We look at 8 point defects in crystals that contain silicon. Their change in volume per atom, density of states near the Fermi level and distance to the site's neighbours were calculated with LDA. The code was SIESTA.

| crystal | crystal structure | defect | change in volume (%) | DOS within 0.4 eV of the Fermi level (states/eV per atom) | mean distance to neighbours (Å) |
|---|---|---|---|---|---|
| Si3C | R-3m | 4.17% P | 0.286 | 0.251 | 1.9957 |
| SiGe2C | R3m | 14.3% S | 5.202 | 0.185 | 2.2130 |
| NiSi | P2_13 | 25% Al | 10.884 | 0.383 | 2.4976 |
| SiSn | R-3m | 7.14% Al | −1.749 | 0.232 | 2.5414 |
| Si5Ge4Sn | R3m | 8.33% Sb | 1.581 | 0.173 | 2.5984 |
| Ti3Co2NiSi3 | Amm2 | 16.7% In | 4.702 | 0.694 | 2.6070 |
| ZrTi3Si4 | Pm | 12.5% Al | 1.518 | 0.423 | 2.6338 |
| Ca2Cd6SiGe | P4mm | 16.7% In | 1.503 | 0.364 | 2.9172 |

In this table, change in volume per atom and density of states near the Fermi level show no clear relation. The change in volume per atom ranges from −1.749 % for SiSn with 7.14% Al to 10.884 % for NiSi with 25% Al.